**Computed volume per atom and density of selected crystals that contain indium**

We calculated the volume per atom and density of 10 crystals that contain indium with PBEsol, using VASP 6.6.1. The results are summarized in the table.

```
crystal	volume per atom (Å³)	density (g/cm³)
GaIn2Sb2N (P3m1)	25.63	6.01
Ga4In3As5N2 (R3m)	21.36	5.70
La2In2N3F3 (Pm)	15.90	6.33
Sc2Al3InN6 (C2/m)	10.21	5.01
AlIn3As4 (Pmm2)	26.76	5.21
InSn (NiAs type)	28.32	6.85
In6Sb5As (P3m1)	33.58	5.66
RbIn6Ag4 (P-6m2)	23.50	7.75
AlIn4As5 (Cm)	27.05	5.28
InAg6Pb (P4/mmm)	18.46	10.90
```

The volume per atom ranges from 10.21 Å³ for Sc2Al3InN6 to 33.58 Å³ for In6Sb5As. The volume per atom does not follow the density in any clear way across this set. To obtain density in g/cm³, divide the mean atomic mass in u by the volume per atom in Å³ and multiply by 1.6605. Compare Ga4In3As5N2 (density 5.70 g/cm³, volume per atom 21.36 Å³) with In6Sb5As (density 5.66 g/cm³, volume per atom 33.58 Å³): the first property is nearly equal, the second is not.